For 12 films that contain barium, the table gives band gap, surface energy and electron affinity as calculated with PBEsol in SIESTA.

```
crystal          crystal structure    film  band gap (eV)  surface energy (J/m²)  electron affinity (eV)
BaSrI2F2(11-20)               R-3m   4.3 Å            3.8                   0.21                     1.6
BaZrS3(11-20)                 P3m1   8.9 Å            1.6                   0.29                     2.4
BaSrH4(101)                 P4/mmm   7.1 Å            2.0                   0.32                     1.8
BaSe(001)                rock salt  16.4 Å            2.1                   0.39                     1.8
BaCl2(10-10)                 P-62m   6.9 Å            5.4                   0.43                     1.8
BaHCl(100)                  P4/nmm   8.7 Å            3.9                   0.51                     0.7
BaHfAg2O4(010)                C2/m   8.5 Å            1.8                   0.58                     2.4
BaTlSiH(11-20)                P3m1  11.3 Å            0.4                   0.76                     3.2
BaZn2As2(101)               I4/mmm  11.7 Å            0.4                   0.79                     3.9
Ba3Sc2O6(101)               I4/mmm  12.1 Å            2.5                   0.83                     1.4
Ba2LaNbO6(010)                C2/m   6.1 Å            2.8                   1.02                     1.6
BaNiO3(11-20)               P6_3mc   8.4 Å            0.5                   1.07                     4.2
```

In most cases, the crystals with the larger band gap have the smaller electron affinity. One exception is BaCl2(10-10). Its band gap is larger than that of Ba3Sc2O6(101), 5.4 eV against 2.5 eV, but its electron affinity is larger, 1.8 eV against 1.4 eV.